**Computed minimum direct gap, lattice parameter b and lattice parameter c for crystals of space group Fmm2**

I've put the minimum direct gap, lattice parameter b and lattice parameter c of 8 crystals of space group Fmm2 into the table below. The figures come from HSE06 calculations run in the unnamed plane-wave code. Unlike the other values, the mean atomic mass does not depend on the calculations, only on the formula.

```
crystal       minimum direct gap (eV)  mean atomic mass (u)  b (Å)    c (Å)
Ag2HgGeSe2S2                      0.8                 88.88  8.268  12.0092
ZnCu2SnSe2S2                      0.9                 66.66  7.924  11.2402
ZnAg2GeSe2S2                      1.1                 71.98  7.920  12.3159
CdAg2GeSe2S2                      1.1                 77.86  8.255  12.0081
MgAg2GeSe2S2                      1.4                 66.84  8.151  12.0042
TiZnCu2Se2S2                      1.6                 57.80  7.820  10.9038
CdCu2SiSe2S2                      1.9                 61.21  7.967  10.6945
MgCu2SiSe2S2                      2.4                 50.19  7.876  10.6466
```

Of all the crystals here, MgCu2SiSe2S2 has the largest minimum direct gap (2.4 eV) and Ag2HgGeSe2S2 the smallest (0.8 eV). On the whole, crystals with a higher mean atomic mass have a smaller minimum direct gap, though not without exceptions. ZnAg2GeSe2S2 goes against this: its mean atomic mass is higher than that of ZnCu2SnSe2S2 (71.98 u against 66.66 u), yet its minimum direct gap is larger (1.1 eV against 0.9 eV). Split the table into the 4 crystals that contain germanium and the rest, and the mean minimum direct gap is 1.1 eV in the first group and 1.7 eV in the second.